Using PBEsol in Quantum ESPRESSO 7.5, we calculated the densities of states near the Fermi level of 18 crystals that contain tin, and the results are listed below. Before these calculations, the crystal structures were relaxed with PBE. Unlike the other columns, the mean atomic mass comes straight from the formula rather than from the calculations.

| crystal | structure | mean atomic mass (u) | DOS within 0.2 eV of the Fermi level (states/eV per atom) |
|---|---|---|---|
| Li4Mg2SnPb | R-3m | 50 | 0.23 |
| SiSn | rock salt | 73 | 0.54 |
| SiSn | R-3m | 73 | 0.23 |
| Sn2SN | P4/mmm | 71 | 0.63 |
| CuSnP2 | I-42d | 61 | 0.52 |
| In2AuSn | P3m1 | 136 | 0.49 |
| HfTiSnN3 | P3m1 | 65 | 0.10 |
| Ge5Sn | I-4m2 | 80 | 0.07 |
| CoCu2AuSn4 | P3m1 | 107 | 0.44 |
| Sr2RuSnO6 | I4/m | 49 | 0.44 |
| La6SnPb | P4/mmm | 145 | 1.39 |
| MnSnTe3 | R3 | 111 | 0.48 |
| SiGe3Sn6 | R3m | 96 | 0.15 |
| CuAuSn8 | C222 | 121 | 0.45 |
| Ge3Sn2C3 | P3m1 | 61 | 0.19 |
| Cu3Rh3Sn2 | R-3m | 92 | 0.66 |
| CaZrSi2Sn2 | Imm2 | 71 | 0.54 |
| Si2Sn | P6/mmm | 58 | 0.55 |

In this table, density of states near the Fermi level and mean atomic mass show no clear relation to each other. The highest density of states near the Fermi level in the table belongs to La6SnPb (1.39 states/eV per atom). The lowest density of states near the Fermi level belongs to Ge5Sn (0.07 states/eV per atom). Splitting the table, the 3 entries that contain germanium come out at a mean density of states near the Fermi level of 0.14 states/eV per atom, compared with 0.51 states/eV per atom for the remainder.